### Electron affinity, band gap and ionisation energy of films that contain selenium

Each row gives one of 14 films that contain selenium, with the electron affinity, band gap and ionisation energy calculated with PBE in GPAW.

| crystal | crystal structure | film | electron affinity (eV) | band gap (eV) | ionisation energy (eV) |
|---|---|---|---|---|---|
| Zn2Cd3TeSe4(010) | Cm | 4.3 Å | 3.670 | 2.024 | 5.694 |
| HgSe(110) | zinc blende | 11.1 Å | 4.973 | 0.355 | 5.328 |
| CsBSe3(001) | P2_1/c | 6.1 Å | 2.945 | 1.552 | 4.497 |
| Zn4Te2SeS(010) | Cm | 4.2 Å | 3.198 | 2.477 | 5.675 |
| CdHgTeSe(11-20) | P3m1 | 9.1 Å | 4.263 | 1.141 | 5.404 |
| LiGaSe2(11-20) | R3m | 8.1 Å | 4.402 | 1.350 | 5.752 |
| Pb3TeSe2(100) | Immm | 12.8 Å | 3.556 | 1.003 | 4.559 |
| Zn2Hg3Te4Se(010) | Cm | 4.5 Å | 3.706 | 1.571 | 5.277 |
| AgSnTeSe(11-20) | R3m | 8.4 Å | 4.756 | 0.242 | 4.998 |
| Cd4SeS3(010) | Cm | 6.4 Å | 4.099 | 1.904 | 6.003 |
| Hg2SeS(10-10) | P6_3mc | 11.3 Å | 5.138 | 0.289 | 5.428 |
| Li4SeS(11-20) | R-3m | 4.2 Å | 1.926 | 3.240 | 5.167 |
| Pb3SeS2(11-20) | P-3m1 | 4.3 Å | 3.127 | 1.685 | 4.811 |
| ZnSe(110) | zinc blende | 16.2 Å | 4.147 | 1.537 | 5.684 |

Li4SeS(11-20) has the largest band gap in the table (3.240 eV). The smallest belongs to AgSnTeSe(11-20) (0.242 eV). As a rule, the band gap is smaller where the electron affinity is larger, with some exceptions. Zn2Cd3TeSe4(010) has a larger electron affinity than CsBSe3(001) (3.670 eV against 2.945 eV). Its band gap, at 2.024 eV, is nevertheless larger than the 1.552 eV of CsBSe3(001). For the 4 crystals that contain mercury, the mean band gap comes to 0.839 eV. For the others it comes to 1.701 eV.